The table below lists the band gap and surface energy of 12 films that contain tellurium, all calculated with PBE in GPAW.

```
crystal            crystal structure    film  band gap (eV)  surface energy (J/m²)
MnZnTeO(11-20)                  P3m1   3.9 Å           0.88                  −0.07
CdPbTeSe(11-20)                  R3m   4.4 Å           2.01                   0.09
Zn2Cd3TeSe4(010)                  Cm   8.6 Å           1.47                   0.25
InCuTe2(110)                   I-42d   6.7 Å           0.54                   0.27
ZnCd2TeSe2(11-20)               P3m1   6.6 Å           1.49                   0.28
Li2GaPTe(110)                 P4/mmm  10.2 Å           0.00                   0.29
TlBiTe2(10-10)                  R-3m   6.6 Å           0.14                   0.32
TiSnAs2Te2(100)                 Imm2   3.6 Å           0.63                   0.32
PdTeSe(010)                     C2/m   7.9 Å           0.00                   0.61
TlMo3Te3(0001)                P6_3/m   9.2 Å           0.17                   0.72
Hf5Te4(001)                     I4/m   7.6 Å           0.00                   1.16
RuTe2(100)                      Pnnm   8.0 Å           0.00                   1.30
```

The mean band gap is 1.66 eV among the 3 crystals that contain cadmium and 0.26 eV among those that do not. The surface energy and the band gap tend to move in opposite directions: a higher surface energy mostly goes with a smaller band gap. Compare TlMo3Te3(0001) with Li2GaPTe(110). The surface energy is 0.72 J/m² for TlMo3Te3(0001) and 0.29 J/m² for Li2GaPTe(110), so TlMo3Te3(0001) has the higher surface energy, but its band gap is larger: 0.17 eV against 0.00 eV.